This table collects calculated Young's modulus, elastic constant C12 and mean nearest-neighbour distance for 9 crystals of space group Fm-3m that contain oxygen. The method throughout is PBEsol, and the program is VASP 6.6.1.

| crystal | Young's modulus (GPa) | C12 (GPa) | mean nearest-neighbour distance (Å) |
|---|---|---|---|
| Ba2YBiO6 | 182.87 | 62.6 | 2.289 |
| Ba2LaTaO6 | 130.85 | 68.5 | 2.241 |
| Sr2ZrPbO6 | 183.40 | 78.2 | 2.240 |
| Ca2AlSbO6 | 267.87 | 103.9 | 2.050 |
| Ba2TiNbO6 | 267.22 | 106.2 | 2.181 |
| Ba2NiWO6 | 192.31 | 107.2 | 2.127 |
| Ba2NiMoO6 | 192.08 | 107.9 | 2.125 |
| LaScAl2O6 | 345.56 | 125.3 | 2.003 |
| NbVAg2O6 | 199.40 | 146.4 | 2.049 |

The mean nearest-neighbour distance and the elastic constant C12 tend to run in opposite directions here. Where the mean nearest-neighbour distance is larger, the elastic constant C12 is mostly lower. Ba2NiWO6 and Ca2AlSbO6 show an exception. The mean nearest-neighbour distance is larger for Ba2NiWO6 (2.127 Å, against 2.050 Å for Ca2AlSbO6), yet the elastic constant C12 of Ba2NiWO6 is higher: 107.2 GPa against 103.9 GPa. The largest mean nearest-neighbour distance in the table belongs to Ba2YBiO6 (2.289 Å). The smallest mean nearest-neighbour distance belongs to LaScAl2O6 (2.003 Å).

These results do not tell us whether every crystal here can be made. A few of them exist only on paper.